## Table of minimum optical phonon frequency and Poisson's ratio for crystals of two elements

Listed here are 8 crystals of two elements with their minimum optical phonon frequency and Poisson's ratio. These are calculated values, obtained with rev-vdW-DF2 in CP2K 2026.2, not measurements.

```
crystal             min. optical phonon at Γ (cm⁻¹)  Poisson's ratio
TaPt2 (I4/mmm)                                110.3            0.371
Al3Rh (Cu3Au type)                            118.6            0.357
IrO2 (rutile)                                 182.9            0.334
BaSe3 (Cmcm)                                   43.5            0.330
WO3 (ReO3 type)                              -264.6            0.269
BaSe3 (P4/mbm)                                -82.8            0.249
NbN (WC type)                                 512.6            0.226
B2Te5 (I4/m)                                   83.0            0.159
```

The minimum optical phonon frequency does not follow the Poisson's ratio in any clear way across the crystals listed. The minimum optical phonon frequency ranges from -264.6 cm⁻¹ for WO3 to 512.6 cm⁻¹ for NbN. When checking the phonon frequencies below, look first for negative entries. Each of them marks an imaginary frequency, which means the structure is not stable in the form listed.